### Table of bulk modulus, density, longitudinal speed of sound and shear modulus for crystals that contain copper

This table contains 11 crystals that contain copper. Their bulk modulus, density, longitudinal speed of sound and shear modulus were computed with r2SCAN in VASP 6.6.1.

```
crystal               bulk modulus (GPa)  density (g/cm³)  longitudinal speed of sound (km/s)  shear modulus (GPa)
NbCu3Te4 (I-42m)                   57.52             6.10                                3.50                12.94
CuBr (zinc blende)                 49.72             5.26                                3.52                11.63
Cu2Se (antifluorite)               92.93             7.09                                3.75                 5.15
In2CuAsTe2 (I-4m2)                 51.42             5.81                                3.79                23.84
InCuSeS (Pmm2)                     68.06             5.26                                4.39                25.04
Cu2Ge (antifluorite)              112.68             7.45                                4.41                24.44
Cu3Pt (Cu3Au type)                187.86            12.77                                4.57                59.29
CuO (P4_2/mmc)                    165.28             6.12                                5.65                22.52
NiCuO2 (Pmmm)                     183.78             6.23                                6.15                38.66
Al3Cu (P4/mmm)                    106.26             4.12                                6.75                61.05
Mg3CuO4 (Pm-3m)                   180.41             4.52                                8.61               115.90
```

The longitudinal speed of sound ranges from 3.50 km/s for NbCu3Te4 to 8.61 km/s for Mg3CuO4. In most cases, the shear modulus is higher where the longitudinal speed of sound is higher. The tendency is not followed by CuO and InCuSeS. Although the longitudinal speed of sound of CuO is higher (5.65 km/s against 4.39 km/s), its shear modulus is lower than that of InCuSeS (22.52 GPa against 25.04 GPa). A similar exception is presented by Cu2Se in comparison with NbCu3Te4. Although a higher longitudinal speed of sound is computed for Cu2Se (3.75 km/s, against 3.50 km/s for NbCu3Te4), a shear modulus of 5.15 GPa is obtained, which is lower than the value of 12.94 GPa for NbCu3Te4. For the 3 crystals that contain oxygen, the mean longitudinal speed of sound amounts to 6.80 km/s. For all others it is 4.33 km/s.